For 10 crystals of three elements, the formation energy and mean nearest-neighbour distance were calculated with PET-OMAD-S in UPET. The values are collected in the following table. The mean atomic mass in the table is not a calculated result but follows directly from the chemical formula.

| crystal | formation energy (eV/atom) | mean nearest-neighbour distance (Å) | mean atomic mass (u) |
|---|---|---|---|
| GeSnS4 (I-4) | −0.3313 | 2.2578 | 53.26 |
| In4P3N (Amm2) | −0.0498 | 2.3606 | 70.78 |
| SiSnAs2 (I-42d) | 0.1055 | 2.4927 | 74.16 |
| AlIn2As3 (I-4m2) | −0.2635 | 2.5525 | 80.23 |
| Na3AsSe4 (P-42_1c) | −0.6743 | 2.5800 | 57.47 |
| Al3Ga5Au4 (P-43m) | −0.3138 | 2.6076 | 101.45 |
| V3Rh12Sb (Im-3m) | −0.3717 | 2.6348 | 94.34 |
| In4Sb3As (Amm2) | −0.0917 | 2.7338 | 112.44 |
| In2SbAs3 (P-6m2) | 0.0412 | 2.8535 | 96.03 |
| Cs3LuBr6 (Fm-3m) | −1.8126 | 3.0893 | 105.31 |

For most pairs of crystals, the one with the larger mean nearest-neighbour distance also has the higher mean atomic mass. The comparison of Na3AsSe4 with SiSnAs2 departs from the trend: the mean nearest-neighbour distance is 2.5800 Å for Na3AsSe4 and 2.4927 Å for SiSnAs2, but the mean atomic mass is 57.47 u and 74.16 u, so Na3AsSe4 has the lower value.